### Crystals of space group C2/c: volume per atom, longitudinal speed of sound and Poisson's ratio

Each row of the table is one of 10 crystals of space group C2/c, and the columns give the volume per atom, longitudinal speed of sound and Poisson's ratio. All values come from calculations with SevenNet-l3i5, run in SevenNet 0.13.0.

| crystal | volume per atom (Å³) | longitudinal speed of sound (km/s) | Poisson's ratio |
|---|---|---|---|
| ZrHf3O8 | 11.40 | 4.9 | 0.386 |
| LuTiSi2O7 | 12.04 | 6.6 | 0.365 |
| PdP2 | 17.15 | 4.6 | 0.339 |
| NiP2 | 14.81 | 6.5 | 0.329 |
| PtP2 | 17.48 | 4.2 | 0.323 |
| Fe5B2 | 9.61 | 6.3 | 0.309 |
| BaS2 | 30.42 | 3.4 | 0.303 |
| Sr3Si2Sb4 | 32.72 | 3.3 | 0.300 |
| SbAsO5 | 14.01 | 5.2 | 0.281 |
| Ga2Ge2O7 | 12.56 | 5.7 | 0.276 |

- Of all crystals in the table, LuTiSi2O7 has the highest longitudinal speed of sound (6.6 km/s) and Sr3Si2Sb4 the lowest (3.3 km/s).
- In most cases, a crystal whose volume per atom is larger has a longitudinal speed of sound that is lower, although there are exceptions.
- Compare NiP2 with ZrHf3O8. Although NiP2 has the larger volume per atom (14.81 Å³, against 11.40 Å³ for ZrHf3O8), its longitudinal speed of sound of 6.5 km/s is higher than the 4.9 km/s of ZrHf3O8.
- Likewise, LuTiSi2O7 has a larger volume per atom than Fe5B2 (12.04 Å³ and 9.61 Å³), yet the longitudinal speed of sound of LuTiSi2O7 (6.6 km/s) is higher than the longitudinal speed of sound of Fe5B2 (6.3 km/s).
- The series NiP2 6.5 km/s, PdP2 4.6 km/s, PtP2 4.2 km/s replaces one element by the next heavier member of its group each time. The longitudinal speed of sound decreases at each step.